# Table of electron affinity and band gap for films with (001) faces

We calculated the electron affinity and band gap of 6 films with (001) faces with revPBE in Quantum ESPRESSO, and the table summarizes the results. The crystal structures had been relaxed with PBEsol before these calculations.

| crystal | crystal structure | film | electron affinity (eV) | band gap (eV) |
|---|---|---|---|---|
| Ba2PbSe3(001) | – | 9 Å, Ba at the surface | 2.2 | 1.358 |
| PbSe(001) | – | 9 Å, Pb at the surface | 3.5 | 0.878 |
| Mg2PbSe3(001) | – | 9 Å, Mg at the surface | 4.6 | 0.383 |
| HfTiO4(001) | P-42_1m | 18.5 Å | 2.4 | 2.497 |
| CdSb(001) | Pbca | 17.1 Å | 3.8 | 0.463 |
| Sr2PbSe3(001) | – | 9 Å, Sr at the surface | 2.7 | 1.336 |

Crystals with a larger band gap mostly have a smaller electron affinity, though this is a tendency and not a strict rule. HfTiO4(001) and Ba2PbSe3(001) go against this trend. HfTiO4(001) has the larger band gap of the two (2.497 eV against 1.358 eV), yet its electron affinity (2.4 eV) is larger than that of Ba2PbSe3(001) (2.2 eV). Of all the crystals listed, HfTiO4(001) has the largest band gap, at 2.497 eV. The smallest value belongs to Mg2PbSe3(001), at 0.383 eV.